## Minimum direct gaps calculated for crystals that contain zinc

In this example, 15 crystals that contain zinc are compared. Their minimum direct gaps were calculated with HSE06, using VASP. The structures were not relaxed in these calculations. They had already been relaxed with r2SCAN. The mean atomic mass is not calculated in the same way as the other columns. It is obtained from the formula alone.

\begin{tabular}{lrr}
\hline
crystal & mean atomic mass (u) & minimum direct gap (eV) \\
\hline
Zn3HgTe2Se2 (Pm) & 101.23 & 1.1 \\
Zn5Te4S (R3m) & 86.94 & 1.5 \\
ZnPbS2 (P-4m2) & 84.17 & 2.3 \\
ZnPbP2 (P-4m2) & 83.63 & 0.3 \\
ZnBeSn2As4 (I-42m) & 76.44 & 0.9 \\
ZnCd3SeS3 (Pm) & 72.22 & 2.2 \\
ZnSe (P4\_2/mnm) & 72.18 & 2.6 \\
ZnCd3S4 (P3m1) & 66.36 & 2.3 \\
MgZnCdO3 (P2\_1/m) & 41.68 & 2.8 \\
ZnGeN2 (R3m) & 41.51 & 0.5 \\
ZnGaNO (Pmc2\_1) & 41.28 & 2.6 \\
VZn2N3 (Cmc2\_1) & 37.29 & 2.5 \\
Sc4ZnCdO8 (F-43m) & 34.69 & 4.7 \\
Mg3ZnS4 (P-43m) & 33.32 & 4.1 \\
MgZnO2 (Cmmm) & 30.42 & 3.8 \\
\hline
\end{tabular}

For Sc4ZnCdO8, the minimum direct gap is largest in the table, at 4.7 eV. For ZnPbP2, it is smallest, at 0.3 eV. In general, the minimum direct gap tends to be smaller where the mean atomic mass is higher. This is a tendency, not a strict rule. The trend does not hold everywhere. Compared with ZnGeN2, ZnPbS2 has a higher mean atomic mass (84.17 u against 41.51 u), but its minimum direct gap is larger (2.3 eV against 0.5 eV).